Computed lattice parameter a, shear modulus, density and elastic constant C12 across crystals with the Heusler structure

The table below lists the lattice parameter a, shear modulus, density and elastic constant C12 of 7 crystals with the Heusler structure, all calculated with PBE in VASP 6.6.1.

```
crystal  a (Å)  shear modulus (GPa)  density (g/cm³)  C12 (GPa)
LiRu2W    6.04                88.50             11.8      166.6
CuRh2Sn   6.22                64.56             10.7      156.0
NbNiMo2   6.24                42.02              9.4      199.7
ZrCdCu2   6.42                50.61              8.3       94.6
Li2AgBi   6.72                10.55              7.2       39.3
VAlFe2    5.70               138.17              6.8      124.5
Li2LaCd   7.21                 8.64              4.7       25.8
```

Among these crystals, the highest shear modulus belongs to VAlFe2 (138.17 GPa) and the lowest shear modulus to Li2LaCd (8.64 GPa). A tendency can be seen for the shear modulus to be lower in crystals whose lattice parameter a is larger. ZrCdCu2 and NbNiMo2 run against this tendency: the lattice parameter a of ZrCdCu2 is larger (6.42 Å against 6.24 Å), yet its shear modulus is higher (50.61 GPa against 42.02 GPa). The 3 crystals that contain lithium have a mean shear modulus of 35.90 GPa, the others one of 73.84 GPa.